This table holds formation energies for 12 crystals that contain palladium. The values come from PBE calculations run in CP2K. The mean atomic mass is not a result of the calculations. It follows directly from the formula.

```json
[
  {"crystal": "LaPd2Si2", "structure": "I4/mmm", "formation energy (eV/atom)": -0.91, "mean atomic mass (u)": 81.58},
  {"crystal": "YAlPd", "structure": "P-62m", "formation energy (eV/atom)": -0.88, "mean atomic mass (u)": 74.10},
  {"crystal": "Pd4Pt2Si3", "structure": "Amm2", "formation energy (eV/atom)": -0.67, "mean atomic mass (u)": 100.01},
  {"crystal": "Pd3Pt5Si4Ge4", "structure": "Cm", "formation energy (eV/atom)": -0.56, "mean atomic mass (u)": 106.09},
  {"crystal": "Ni2PdPtRu2Si3", "structure": "Amm2", "formation energy (eV/atom)": -0.51, "mean atomic mass (u)": 78.36},
  {"crystal": "Co2Pd2Si3Ge", "structure": "Pm", "formation energy (eV/atom)": -0.41, "mean atomic mass (u)": 60.95},
  {"crystal": "PdSb", "structure": "NiAs type", "formation energy (eV/atom)": -0.32, "mean atomic mass (u)": 114.09},
  {"crystal": "CoPdAs", "structure": "Pnma", "formation energy (eV/atom)": -0.23, "mean atomic mass (u)": 80.09},
  {"crystal": "ZnCd2Pd", "structure": "Pmm2", "formation energy (eV/atom)": -0.21, "mean atomic mass (u)": 99.16},
  {"crystal": "PdIrGe", "structure": "P4/nmm", "formation energy (eV/atom)": -0.19, "mean atomic mass (u)": 123.76},
  {"crystal": "Pd5Pt", "structure": "Pmmm", "formation energy (eV/atom)": -0.01, "mean atomic mass (u)": 121.20},
  {"crystal": "CuPdSi4", "structure": "R-3m", "formation energy (eV/atom)": 0.00, "mean atomic mass (u)": 47.05}
]
```

The highest formation energy in the table belongs to CuPdSi4, at 0.00 eV/atom. At the other end is LaPd2Si2, with -0.91 eV/atom. For these crystals, the mean atomic mass and the formation energy show no evident connection.